Calculated change in volume per atom, distance to the site's neighbours and density of states near the Fermi level for point defects in crystals that contain nitrogen

This table holds calculated change in volume per atom, distance to the site's neighbours and density of states near the Fermi level for 16 point defects in crystals that contain nitrogen. The method was PBEsol, and the program was VASP 6.6.1.

```
crystal    crystal structure                                             defect  change in volume (%)  mean distance to neighbours (Å)  DOS within 0.4 eV of the Fermi level (states/eV per atom)
Ta4N5                   I4/m                          C-doped, cell of 36 atoms                  0.60                            2.067                                                       0.19
ScN                   I4/mmm  12.5% Sr, +1.6% biaxial strain in the (001) plane                  3.27                            2.393                                                       0.21
YIn3N4                 Pm-3m                         Ge-doped, cell of 32 atoms                  4.99                            2.581                                                       0.24
ZrTiN2                 P-6m2                                             25% Hf                  2.57                            2.205                                                       0.30
ZrHfCN                  P3m1                         Mo-doped, cell of 36 atoms                 -1.06                            2.225                                                       0.31
ZrHfN2                P4/mmm                          V-doped, cell of 32 atoms                 -1.17                            2.252                                                       0.32
ZrN                rock salt                          S-doped, cell of 32 atoms                  2.99                            2.465                                                       0.32
Zr2TiN3                P-3m1                         Hf-doped, cell of 24 atoms                  1.67                            2.202                                                       0.34
NbW2CN2                P-6m2                          O-doped, cell of 24 atoms                  0.38                            2.234                                                       0.35
Hf2Ti2CN3             P4/mmm                          O-doped, cell of 32 atoms                  0.03                            2.298                                                       0.37
Hf2Ti5N7                C2/m                         Bi-doped, cell of 28 atoms                  4.82                            2.335                                                       0.37
Ta2N                   P-31m                                            11.1% O                  0.16                            2.159                                                       0.42
GaW3N                  Pm-3m                                              25% S                  5.88                            2.219                                                       0.43
Ti8Al4CN3              P-3m1                                           8.33% Ga                 -0.16                            2.902                                                       0.44
Ti3Nb2N5              I4/mmm                                              20% P                 15.00                            2.498                                                       0.44
TaNbN                     Cm                                            16.7% S                  4.97                            2.328                                                       0.49
```

The density of states near the Fermi level is highest for TaNbN with 16.7% S and lowest for C-doped Ta4N5. Distance to the site's neighbours and density of states near the Fermi level show no clear relation in this table. Averaged over the 3 crystals that contain niobium, the density of states near the Fermi level is 0.43 states/eV per atom, against 0.33 states/eV per atom for the rest. For ZrTiN2 with 25% Hf and GaW3N with 25% S the distances to the site's neighbours are nearly equal, 2.205 Å and 2.219 Å, while the densities of states near the Fermi level differ clearly, 0.30 states/eV per atom and 0.43 states/eV per atom.